## Calculated lattice parameter c and mean nearest-neighbour distance of crystals of the CdI2 type

This table lists the lattice parameter c and mean nearest-neighbour distance of 12 crystals of the CdI2 type, which I calculated with EAM in LAMMPS.

```
crystal	c (Å)	mean nearest-neighbour distance (Å)
Co2Ni	6.13	2.500
Al2Ni	6.22	2.502
FeNi2	6.14	2.503
Co2Pt	6.28	2.533
Co2Pd	6.34	2.540
Al2Cu	6.40	2.569
FeMo2	2.68	2.636
W2Mo	2.74	2.739
TaW2	2.77	2.761
AuPd2	6.84	2.775
Ta2W	2.81	2.777
Ag2Au	7.10	2.870
```

I could not find a clear link between the lattice parameter c and the mean nearest-neighbour distance in these data.